We ran PBE calculations in CP2K 2026.2 for 7 point defects in crystals that contain germanium and report their distance to the site's neighbours, density of states near the Fermi level and substitution energy in the following table.

| crystal | crystal structure | defect | mean distance to neighbours (Å) | DOS within 0.4 eV of the Fermi level (states/eV per atom) | substitution energy (eV) |
|---|---|---|---|---|---|
| SiGe2C | P-4m2 | Ga-doped, cell of 32 atoms | 2.381 | 0.140 | 0.5 |
| BaAlGe | P-6m2 | Sn-doped, +2.25% biaxial strain in the (0001) plane, cell of 24 atoms | 2.752 | 0.501 | 0.1 |
| Si3Ge5Sn3C | P3m1 | P-doped, cell of 36 atoms | 2.476 | 0.182 | 0.6 |
| SiGe4C5 | Cm | Ga-doped, cell of 30 atoms | 2.053 | 0.067 | -0.2 |
| Si7Ge | R3 | As-doped, −1.5% biaxial strain in the (0001) plane, cell of 32 atoms | 2.454 | 0.186 | 0.2 |
| W3Si5Ge | Cm | Ga-doped, cell of 27 atoms | 2.674 | 0.194 | 0.4 |
| Ge15Sn | Cm | B-doped, cell of 32 atoms | 2.178 | 0.102 | 1.0 |

In most cases, the crystal with the higher density of states near the Fermi level also has the larger distance to the site's neighbours. Against the tendency, the distance to the site's neighbours of As-doped Si7Ge is smaller than that of P-doped Si3Ge5Sn3C (2.454 Å against 2.476 Å), even though As-doped Si7Ge has the higher density of states near the Fermi level (0.186 states/eV per atom against 0.182 states/eV per atom). Sn-doped BaAlGe has the largest distance to the site's neighbours in the table, 2.752 Å, and Ga-doped SiGe4C5 the smallest, 2.053 Å. Keep in mind that these are neutral defects, and that their energies assume atoms are exchanged with the pure elements.